## On the transverse speed of sound and shear modulus of crystals of two elements

Calculations with MACE-MPA-0 in MACE 0.3.16 gave the transverse speed of sound and shear modulus listed here for 12 crystals of two elements.

```
crystal             transverse speed of sound (km/s)  shear modulus (GPa)
W6Mo (R-3)                                     2.874                  147
CoTc3 (Imm2)                                   3.045                  100
Co2Cu (CdI2 type)                              3.134                   87
Co3Cu2 (Immm)                                  3.011                   81
Ni3Au (Cu3Au type)                             2.490                   76
NbMo (I4_1/amd)                                2.827                   75
Hf4O (Pm-3m)                                   2.009                   54
Ca3Cu8 (Im-3m)                                 2.373                   31
InAs (wurtzite)                                2.049                   22
TaNb (CsCl type)                               1.272                   20
ThBi (Imma)                                    1.119                   15
HgO (zinc blende)                              0.738                    5
```

Where the shear modulus was higher, the transverse speed of sound was usually higher too. W6Mo and Co2Cu went against this. W6Mo had the higher shear modulus, 147 GPa against 87 GPa, but its transverse speed of sound, 2.874 km/s, was lower than the 3.134 km/s of Co2Cu.